Results for films that contain copper: electron affinity, ionisation energy and band gap

For 7 films that contain copper, we calculated the electron affinity, ionisation energy and band gap with LDA, using GPAW 26.7.0. The results are collected in the table below. The geometries used throughout were relaxed beforehand with PBEsol, a different method from the one used for the properties.

\begin{tabular}{lrrrrr}
\hline
crystal & crystal structure & film & electron affinity (eV) & ionisation energy (eV) & band gap (eV) \\
\hline
LiCuBr2(100) & Pmn2\_1 & 8.0 Å & 3.027 & 4.75 & 1.73 \\
Cu2O(111) & Pn-3m & 4.9 Å & 4.279 & 5.10 & 0.82 \\
CuInS2(110) & I-42d & 5.8 Å & 4.395 & 5.29 & 0.89 \\
GaCuSe2(110) & I-42d & 5.9 Å & 4.707 & 5.36 & 0.65 \\
GaCuS2(11-20) & P3m1 & 5.6 Å & 4.682 & 5.57 & 0.89 \\
MgCu2O3(100) & Pmmn & 4.0 Å & 5.373 & 5.58 & 0.21 \\
AlCuSe2(110) & I-42d & 5.9 Å & 5.072 & 5.71 & 0.63 \\
\hline
\end{tabular}

Crystals with a larger electron affinity tend to have a smaller band gap, though not necessarily without exceptions. Compare GaCuS2(11-20) and Cu2O(111). GaCuS2(11-20) has the larger electron affinity, 4.682 eV against 4.279 eV, yet the band gap of GaCuS2(11-20), at 0.89 eV, is larger than the 0.82 eV of Cu2O(111). The band gap is largest for LiCuBr2(100) (1.73 eV) and smallest for MgCu2O3(100) (0.21 eV).